Listed below are 8 point defects in crystals that contain iridium together with their density of states near the Fermi level, distance to the site's neighbours and change in volume per atom, as calculated with PBEsol using GPAW 26.7.0.

```
crystal     crystal structure                      defect  DOS within 0.4 eV of the Fermi level (states/eV per atom)  mean distance to neighbours (Å)  change in volume (%)
V3Ir                    Pm-3n                      25% Ni                                                        0.9                           2.6177                 −1.65
Co3Ir                   P-6m2                      25% Mn                                                        1.2                           2.5487                 −2.69
CoIrSi4                  R-3m  Au-doped, cell of 24 atoms                                                        0.3                           2.5404                  1.62
BaIn2AgIr                I4mm  Zn-doped, cell of 25 atoms                                                        0.6                           2.8342                 −0.40
IrSn2                fluorite                    12.5% Sb                                                        0.3                           2.7340                  0.30
BaGa6Ir                P4/mmm   K-doped, cell of 32 atoms                                                        0.4                           3.4372                 −0.29
Ga3Ir                P4_2/mnm                    12.5% Mn                                                        0.3                           2.4181                 −0.76
Sc3Ir2RuP3               Amm2                    16.7% As                                                        0.5                           2.5957                  1.58
```

The table shows a tendency for the density of states near the Fermi level to be lower in crystals whose change in volume per atom is larger. The trend does not hold for Sc3Ir2RuP3 with 16.7% As and Ga3Ir with 12.5% Mn. Although the change in volume per atom of Sc3Ir2RuP3 with 16.7% As is larger, at 1.58 % compared with −0.76 %, its density of states near the Fermi level is higher: 0.5 states/eV per atom against 0.3 states/eV per atom.